The mean nearest-neighbour distance, band gap and density of 11 crystals that contain gallium were calculated with HSE06 in the unnamed code, and the results are collected in the following table. The mean atomic mass is fixed by the formula, so it is not among the calculated results.

| crystal | structure | mean nearest-neighbour distance (Å) | band gap (eV) | density (g/cm³) | mean atomic mass (u) |
|---|---|---|---|---|---|
| SrGa2Ag3 | P6/mmm | 2.85 | 0.00 | 7.134 | 91.78 |
| Al5Ga2InSb4As4 | P1 | 2.53 | 0.63 | 4.471 | 73.49 |
| Ga3CuAs2Se2 | P-4m2 | 2.44 | 0.94 | 5.338 | 72.56 |
| GaIn3P4 | Pm-3m | 2.70 | 0.00 | 5.656 | 67.26 |
| AlGaCd2As2S2 | Pm | 2.41 | 1.72 | 4.630 | 66.94 |
| GaBiO3 | Pcca | 1.92 | 3.15 | 7.739 | 65.34 |
| Sc2Ga4FeGe2 | I4/mmm | 2.56 | 0.00 | 6.170 | 63.32 |
| GaNi5P | P4/mmm | 2.29 | 0.00 | 8.325 | 56.31 |
| Ga3In2N5 | R3m | 1.99 | 1.29 | 6.513 | 50.88 |
| GaCuS2 | I-42d | 2.30 | 2.15 | 4.324 | 49.35 |
| ZnGaCuS3 | Cm | 2.29 | 1.77 | 4.220 | 49.14 |

Of all the crystals in the table, SrGa2Ag3 has the largest mean nearest-neighbour distance, 2.85 Å, and GaBiO3 the smallest, 1.92 Å. Broadly speaking, the crystals with a larger band gap are those with a smaller mean nearest-neighbour distance, though the link is a tendency rather than a rule. Ga3CuAs2Se2 and GaNi5P go against this tendency. Ga3CuAs2Se2 has the larger band gap (0.94 eV against 0.00 eV), yet its mean nearest-neighbour distance is larger: 2.44 Å against 2.29 Å.